### A computational survey of minimum direct gap and energy above the bulk in single layers

Using the unnamed code at the r2SCAN+D3(BJ) level, I obtained the minimum direct gap and energy above the bulk for 11 single layers, as tabulated below.

| crystal | minimum direct gap (eV) | energy above the bulk (J/m²) |
|---|---|---|
| V2Pd3S8 | 2.003 | 0.47 |
| CdBr2 | 3.992 | 0.19 |
| SiSeS | 1.815 | 0.32 |
| SbSe2 | 1.869 | 0.38 |
| Ge3As2P | 1.967 | 0.34 |
| Sn3TeSe8 | 1.224 | 0.29 |
| Bi2Sb4Te9 | 1.107 | 0.31 |
| WMoO4 | 1.966 | 0.42 |
| InSbS | 2.178 | 0.31 |
| ScSbTe2Se | 1.344 | 0.36 |
| In2SeS | 2.211 | 0.26 |

Sorting the crystals by energy above the bulk reveals no clear pattern in the minimum direct gap. In terms of energy above the bulk, V2Pd3S8 (0.47 J/m²) and CdBr2 (0.19 J/m²) mark the two ends of the set.